For 9 crystals of space group R3, mean nearest-neighbour distance, formation energy and density as calculated with PET-OMat-S using UPET. Mean atomic mass comes from the formula alone.

| crystal | mean nearest-neighbour distance (Å) | mean atomic mass (u) | formation energy (eV/atom) | density (g/cm³) |
|---|---|---|---|---|
| CoNi3Sn4 | 2.6463 | 88.7 | −0.018 | 9.03 |
| Ta3Co3RuGe | 2.5530 | 111.7 | −0.079 | 12.64 |
| Al2In7Ni6 | 2.5526 | 80.7 | −0.223 | 7.76 |
| Co3Ni3RuGe | 2.3949 | 65.8 | 0.127 | 9.16 |
| Ni3IrSi4 | 2.3829 | 60.1 | −0.446 | 8.31 |
| Co3PtSi4 | 2.3510 | 60.5 | −0.523 | 8.51 |
| Si7C | 2.1011 | 26.1 | 0.271 | 2.72 |
| Ga3PN2 | 2.0488 | 44.7 | −0.277 | 5.11 |
| Ge4P5N3 | 1.9317 | 40.6 | 0.237 | 4.58 |

Crystals with a higher mean atomic mass mostly have a larger mean nearest-neighbour distance. Ta3Co3RuGe and CoNi3Sn4 go against this. Ta3Co3RuGe has the higher mean atomic mass (111.7 u against 88.7 u) but a smaller mean nearest-neighbour distance (2.5530 Å against 2.6463 Å).